Listed below are the defect formation energy and gap between filled and empty levels of 8 point defects in crystals that contain lanthanum, as calculated with LDA in VASP.

| crystal | crystal structure | defect | defect formation energy (eV) | gap between filled and empty levels (eV) |
|---|---|---|---|---|
| La2I3Cl3 | Amm2 | La vacancy (8-fold site), cell of 23 atoms | 8.16 | 0.00 |
| LaYTa2O8 | C2 | H interstitial, cell of 25 atoms | 1.49 | 0.00 |
| LaTaO4 | Cmc2_1 | La interstitial, cell of 25 atoms | 2.57 | 0.00 |
| KLaTi2O6 | P4/mmm | K vacancy, cell of 39 atoms | 4.61 | 0.00 |
| La3LuO6 | Cm | O vacancy (site 5 of 6), cell of 29 atoms | 7.25 | 0.26 |
| LaYO3 | P3m1 | O vacancy (4-fold site), cell of 29 atoms | 7.24 | 0.41 |
| La2Si3O9 | P6_3/m | O vacancy (2-fold site), cell of 27 atoms | 5.80 | 3.72 |
| La3YO6 | Cm | Y-on-La antisite (site 2 of 3), cell of 30 atoms | −0.33 | 3.77 |

Sorting the entries by defect formation energy does not put them in any recognisable order of gap between filled and empty levels. The defects are neutral, and their energies are for atoms exchanged with the pure elements.